Let's start with the table. It has 8 crystals of space group Fm-3m that contain tungsten, and the formation energy and lattice parameter a for each come from calculations with SevenNet-0 in SevenNet.

```
crystal  formation energy (eV/atom)  a (Å)
W3Mo                         -0.025   6.37
AlW3                         -0.091   6.31
MnW3                          0.006   6.27
TaW3                         -0.210   6.43
Ag3W                          0.818   6.51
Mn3W                         -0.054   5.84
NiW3                          0.058   6.22
AgW3                          0.501   6.41
```

Among these crystals, Ag3W has the largest lattice parameter a, 6.51 Å, while Mn3W has the smallest, 5.84 Å. For lattice parameter a and formation energy, there's no clear pattern across the table. For TaW3 and AgW3 the lattice parameter a hardly differs (6.43 Å and 6.41 Å), while the formation energy clearly does (-0.210 eV/atom and 0.501 eV/atom).